Crystals that contain aluminium: density and mean nearest-neighbour distance

This table covers density and mean nearest-neighbour distance for 9 crystals that contain aluminium. The numbers come from calculations. They were run in GPAW with SCAN. One column is not computed: the mean atomic mass. It is taken from the formula.

| crystal | structure | density (g/cm³) | mean nearest-neighbour distance (Å) | mean atomic mass (u) |
|---|---|---|---|---|
| GaAlP2 | P3m1 | 3.212 | 2.37 | 39.7 |
| LiAlTe2 | I-42d | 3.998 | 2.66 | 72.3 |
| GaAlAs2 | P3m1 | 4.482 | 2.45 | 61.6 |
| GaAlN2 | P3m1 | 4.681 | 1.91 | 31.2 |
| Al3CoCu2 | Fmm2 | 5.617 | 2.42 | 44.5 |
| AlGaIn2N4 | P3m1 | 6.016 | 1.98 | 47.8 |
| Al2CuPt | P3m1 | 8.986 | 2.51 | 78.1 |
| AlCu2Au | F-43m | 10.790 | 2.60 | 87.8 |
| TiAlIrRu | F-43m | 11.142 | 2.61 | 92.0 |

The density and the mean atomic mass tend to rise together. A higher density usually comes with a higher mean atomic mass. Some crystals may not follow. An exception is Al3CoCu2 compared with LiAlTe2. Its density is higher: 5.617 g/cm³ versus 3.998 g/cm³. Its mean atomic mass is lower: 44.5 u versus 72.3 u. Density depends on two things: mean atomic mass and volume per atom. LiAlTe2 wins on mass, since its atoms are heavier. It loses on volume, at 30.0 Å³ against 13.2 Å³ for Al3CoCu2. The volume wins, so LiAlTe2 is less dense. Averages help here. The 4 crystals that contain gallium reach a mean density of 4.598 g/cm³. The rest give a mean of 8.107 g/cm³. One element moves down its group in GaAlN2 4.681 g/cm³, GaAlP2 3.212 g/cm³, GaAlAs2 4.482 g/cm³. The density rises at some steps and falls at others. The top value of the density belongs to TiAlIrRu: 11.142 g/cm³. The bottom value belongs to GaAlP2: 3.212 g/cm³.